Values of elastic constant C44 and minimum direct gap in crystals that contain aluminium

For 12 crystals that contain aluminium, the elastic constant C44 and minimum direct gap were calculated with AM05 in SIESTA 5.4.2 and are given below.

| crystal | C44 (GPa) | minimum direct gap (eV) |
|---|---|---|
| ScAlN2 (R-3m) | 152 | 2.51 |
| ScAlN2 (P4/mmm) | 205 | 0.57 |
| Ba2TaAlO6 (Fm-3m) | 135 | 3.56 |
| Al2SbP (P-4m2) | 46 | 0.62 |
| AlGaSbAs (P3m1) | 28 | 0.37 |
| Al4AsP3 (P-4m2) | 57 | 1.44 |
| AlN (wurtzite) | 111 | 4.24 |
| GaAlAs2 (P-4m2) | 53 | 1.13 |
| GaAlSb2 (R3m) | 28 | 0.36 |
| Al5AuS8 (F-43m) | 49 | 1.17 |
| AlGaInAs3 (P3m1) | 31 | 0.26 |
| AlGaIn2As4 (P-42m) | 43 | 0.25 |

Where the elastic constant C44 is higher, the minimum direct gap is usually larger too. Compare ScAlN2 (P4/mmm) and Al4AsP3: elastic constant C44 205 GPa and 57 GPa, minimum direct gap 0.57 eV and 1.44 eV. Despite the higher elastic constant C44, ScAlN2 (P4/mmm) has the smaller minimum direct gap. These calculations do not show whether all of these crystals can be made. Some exist only on paper.